# A table of mean nearest-neighbour distance, surface energy and ionisation energy for films that contain oxygen

Each of the 13 films that contain oxygen in this table has its mean nearest-neighbour distance, surface energy and ionisation energy from a PBEsol calculation run in GPAW.

| crystal | crystal structure | film | mean nearest-neighbour distance (Å) | surface energy (J/m²) | ionisation energy (eV) |
|---|---|---|---|---|---|
| Al2O3(11-20) | R-3 | 7.2 Å | 1.8171 | 1.9 | 7.29 |
| ZrTiO4(100) | C2 | 4.9 Å | 1.8705 | 0.8 | 7.95 |
| SiGeN2O(010) | Cc | 11.3 Å | 1.6984 | 1.9 | 6.64 |
| ZnO(110) | zinc blende | 9.7 Å | 1.9211 | 1.1 | 6.03 |
| YOF(0001) | R-3m | 18.8 Å | 2.2884 | 1.1 | 6.44 |
| Zn3CdO4(11-20) | P3m1 | 4.9 Å | 1.9219 | 0.9 | 5.95 |
| CaSO4(110) | F-43m | 9.0 Å | 1.5885 | 0.4 | 6.66 |
| Sr2HfTiO6(100) | I4/m | 11.2 Å | 2.0461 | 1.2 | 6.24 |
| TaAlO4(010) | C2/c | 10.0 Å | 1.8465 | 1.8 | 7.02 |
| ZrO2(001) | rutile | 4.8 Å | 1.9948 | 2.2 | 4.67 |
| NbInO4(001) | P2/c | 7.7 Å | 1.9196 | 1.3 | 6.60 |
| GeO2(100) | P4_12_12 | 9.9 Å | 1.7698 | 0.5 | 8.32 |
| HfTiO4(100) | Pmn2_1 | 5.8 Å | 1.8382 | 0.4 | 7.60 |

ZrO2(001) has the lowest ionisation energy in the set, 4.67 eV, while that of GeO2(100) is the highest, at 8.32 eV. Sorting the table by ionisation energy reveals a broad trend: crystals with a higher ionisation energy mostly have a smaller mean nearest-neighbour distance. ZrTiO4(100) and SiGeN2O(010) do not fit the pattern. The ionisation energy of ZrTiO4(100), 7.95 eV, is higher than that of SiGeN2O(010), 6.64 eV, but its mean nearest-neighbour distance is larger: 1.8705 Å versus 1.6984 Å. CaSO4(110) and NbInO4(001) have nearly the same ionisation energy, 6.66 eV and 6.60 eV, yet their mean nearest-neighbour distances differ clearly: 1.5885 Å against 1.9196 Å.